# Calculated electron affinity, band gap and ionisation energy for films that contain barium

Here we collect 10 films that contain barium. For each, the electron affinity, band gap and ionisation energy were calculated with PBEsol, using VASP.

| crystal | crystal structure | film | electron affinity (eV) | band gap (eV) | ionisation energy (eV) |
|---|---|---|---|---|---|
| BaMgC2O6(11-20) | R-3m | 10.1 Å | 2.8 | 3.778 | 6.59 |
| BaSrO4(100) | Pmn2_1 | 10.1 Å | 1.0 | 2.389 | 3.39 |
| BaSnS2(010) | P2_1/c | 12.0 Å | 2.1 | 1.720 | 3.78 |
| Ba2Bi2Se3O2(010) | C2/m | 8.3 Å | 3.0 | 1.473 | 4.44 |
| Ba2MgSO6(110) | Fm-3m | 5.5 Å | 3.3 | 1.457 | 4.78 |
| BaSeS3(001) | P2_1/m | 6.8 Å | 3.7 | 1.271 | 4.98 |
| Ba2CdAs2(100) | Cmc2_1 | 4.6 Å | 1.6 | 1.043 | 2.61 |
| BaSrHgAs2(11-20) | P3m1 | 6.9 Å | 3.0 | 0.958 | 3.94 |
| BaSrNF(11-20) | R3m | 3.8 Å | 1.4 | 0.572 | 2.01 |
| BaMgSi(100) | P4/nmm | 4.6 Å | 1.6 | 0.378 | 2.02 |

- Crystals with a larger electron affinity mostly have a higher ionisation energy as well, although this is a tendency rather than a strict rule.
- Compare Ba2MgSO6(110) with BaMgC2O6(11-20). Although the electron affinity of Ba2MgSO6(110) (3.3 eV) is larger than that of BaMgC2O6(11-20) (2.8 eV), the ionisation energy of Ba2MgSO6(110) (4.78 eV) is lower than that of BaMgC2O6(11-20) (6.59 eV).
- A similar case involves BaMgSi(100) and BaSrO4(100). Comparing the two, BaMgSi(100) has the larger electron affinity at 1.6 eV, whereas BaSrO4(100) has 1.0 eV. Even so, the ionisation energy of BaMgSi(100) is lower than that of BaSrO4(100), 2.02 eV against 3.39 eV.
- The mean ionisation energy is 4.80 eV among the 4 crystals that contain oxygen and 3.22 eV among the rest.